For 10 crystals that contain aluminium, unnamed-code calculations at the revPBE+D3(BJ) level give the volume per atom and density shown below. The mean atomic mass is not a calculated result. It follows from the formula.

| crystal | structure | volume per atom (Å³) | density (g/cm³) | mean atomic mass (u) |
|---|---|---|---|---|
| AlGa2InSb4 | Pm | 29.96 | 5.32 | 96.0 |
| AlGa2InSb3As | Pm | 28.36 | 5.28 | 90.2 |
| AlBiO3 | R-3c | 10.79 | 8.74 | 56.8 |
| AlGa2InSb2As2 | Pm | 26.75 | 5.23 | 84.3 |
| LuAlO3 | R-3c | 9.97 | 8.33 | 50.0 |
| LaAlO3 | R-3c | 10.90 | 6.52 | 42.8 |
| AlInO3 | R-3c | 10.06 | 6.27 | 38.0 |
| AlGa2InAs4 | Pm | 23.81 | 5.06 | 72.6 |
| AlGa2InSbAs3 | Pm | 25.24 | 5.16 | 78.5 |
| ScAlO3 | R-3c | 9.46 | 4.21 | 24.0 |

The volume per atom is largest for AlGa2InSb4, at 29.96 Å³, and smallest for ScAlO3, at 9.46 Å³. Crystals with a larger volume per atom mostly have a higher mean atomic mass as well. Compare LaAlO3 with AlBiO3. With 10.90 Å³, LaAlO3 has the larger volume per atom (against 10.79 Å³), yet its mean atomic mass of 42.8 u is lower than the 56.8 u of AlBiO3. Whether each of these crystals can be made is not shown by such calculations, and some are known only on paper.